# Computed mean nearest-neighbour distances of crystals of space group C2

We calculated mean nearest-neighbour distances for 17 crystals of space group C2. The method was LDA. The program was the unnamed code. The results are listed below. The mean atomic mass is derived from the formula, not from the calculations.

| crystal | mean nearest-neighbour distance (Å) | mean atomic mass (u) |
|---|---|---|
| SnPbSeS | 2.831 | 109 |
| Te5Se | 2.792 | 119 |
| Te2Se | 2.703 | 111 |
| Cu3Au2Sn | 2.587 | 117 |
| Cu4AuSn | 2.578 | 95 |
| Zn2Cd4Te4SeS | 2.570 | 100 |
| Cu3AuSn4 | 2.561 | 108 |
| TeSe2 | 2.555 | 95 |
| In4SeS5 | 2.542 | 70 |
| BaSr2Sn3O6 | 2.167 | 64 |
| YScAl3GaN6 | 2.039 | 31 |
| ZrHf2GeO8 | 1.958 | 54 |
| LaYNb2O8 | 1.955 | 45 |
| LaLuNb2O8 | 1.952 | 52 |
| LaScNb2O8 | 1.947 | 41 |
| V2MnCdO7 | 1.781 | 35 |
| Li2S3N2O3 | 1.530 | 19 |

The mean atomic masses mostly follow the mean nearest-neighbour distances. A crystal with a larger mean nearest-neighbour distance usually has a higher mean atomic mass. YScAl3GaN6 and LaLuNb2O8 are one exception to this. The mean nearest-neighbour distance of YScAl3GaN6 is larger (2.039 Å against 1.952 Å). Its mean atomic mass is lower (31 u against 52 u). Cu3Au2Sn and In4SeS5 share almost the same mean nearest-neighbour distance: 2.587 Å against 2.542 Å. Their mean atomic mass differs clearly: 117 u against 70 u.